# Exercise: change in volume per atom and substitution energy of antimony-doped crystals

We consider 9 antimony-doped crystals. For each of them, change in volume per atom and substitution energy were calculated with PET-OMat-S, using UPET.

```
crystal   crystal structure                      defect  change in volume (%)  substitution energy (eV)
LiBi                 P4/mmm  Sb-doped, cell of 32 atoms                -0.709                    -0.085
Ag4SnBi               F-43m  Sb-doped, cell of 24 atoms                -0.553                     0.182
Si2Ge9Sn               P3m1  Sb-doped, cell of 48 atoms                 0.274                     0.205
CeCu2Ge2             I4/mmm  Sb-doped, cell of 25 atoms                 2.309                     0.326
CdGeO3                 R-3c  Sb-doped, cell of 40 atoms                 2.548                     0.850
Si3Ge3N8                 Cc  Sb-doped, cell of 28 atoms                 3.163                     3.131
YScSi2O7                 C2  Sb-doped, cell of 33 atoms                 3.215                     6.369
TiSe2O6              P2_1/c  Sb-doped, cell of 36 atoms                 4.303                     5.312
SiO2               P4_32_12  Sb-doped, cell of 24 atoms                 6.780                     5.988
```

A tendency appears when we sort by the substitution energy. As the substitution energy becomes higher, the change in volume per atom mostly becomes larger. An example against the trend is Sb-doped YScSi2O7 compared with Sb-doped TiSe2O6. With 6.369 eV against 5.312 eV, Sb-doped YScSi2O7 has the higher substitution energy. Its change in volume per atom, however, is smaller: 3.215 % against 4.303 %. We now average the change in volume per atom over two groups. For the 4 crystals that contain oxygen, the mean is 4.212 %. For all others it is 0.897 %.